Films with (010) faces, minimum direct gap, electron affinity and ionisation energy

The table below gives minimum direct gap, electron affinity and ionisation energy for 14 films with (010) faces, all calculated with HSE06@PBE using GPAW. All structures come from an earlier relaxation with PBE.

| crystal | crystal structure | film | minimum direct gap (eV) | electron affinity (eV) | ionisation energy (eV) |
|---|---|---|---|---|---|
| Cd3TeSeS(010) | Imm2 | 11.1 Å | 1.71 | 4.18 | 5.9 |
| Al5GaAs4P2(010) | Cm | 12.0 Å | 2.22 | 4.00 | 5.7 |
| ZnCdHgTe3(010) | Cm | 4.6 Å | 2.44 | 3.31 | 5.7 |
| SnPb2S3(010) | P2_1/m | 8.4 Å | 2.03 | 3.14 | 5.1 |
| Si7Ge(010) | Cmm2 | 4.7 Å, H-capped | 2.54 | 3.72 | 5.4 |
| Al2GaAs2P(010) | – | 12 Å, P at the surface | 2.17 | 3.95 | 5.7 |
| Ga2InN3(010) | Cm | 5.0 Å | 1.62 | 4.35 | 5.9 |
| AlGaSbAs(010) | Cm | 10.5 Å | 1.55 | 3.82 | 5.2 |
| Zr2WO6(010) | – | 8 Å, W at the surface | 2.75 | 3.37 | 6.1 |
| GaAlN2(010) | Pmc2_1 | 11.0 Å | 3.46 | 3.28 | 6.6 |
| HfO2(010) | P2_1/c | 5.2 Å | 3.46 | 1.67 | 5.1 |
| ZrHfO4(010) | – | 10 Å, O at the surface | 5.20 | 3.09 | 8.2 |
| ZnCd3Se2S2(010) | Cm | 10.4 Å | 2.27 | 4.15 | 6.4 |
| AlGa2N3(010) | Imm2 | 9.5 Å | 3.31 | 3.57 | 6.8 |

On the whole, minimum direct gap falls as electron affinity rises in this table, with some exceptions. One exception is Si7Ge(010): its electron affinity is larger than that of SnPb2S3(010) (3.72 eV against 3.14 eV), yet its minimum direct gap is larger (2.54 eV against 2.03 eV). For the crystals that contain oxygen, 3 in all, the minimum direct gap averages 3.80 eV. For the remaining ones it averages 2.30 eV. Minimum direct gap ranges from 1.55 eV for AlGaSbAs(010) up to 5.20 eV for ZrHfO4(010). For SnPb2S3(010) the electron affinity is 3.14 eV and for ZrHfO4(010) it is 3.09 eV, nearly the same, while the minimum direct gap is 2.03 eV for SnPb2S3(010) and 5.20 eV for ZrHfO4(010).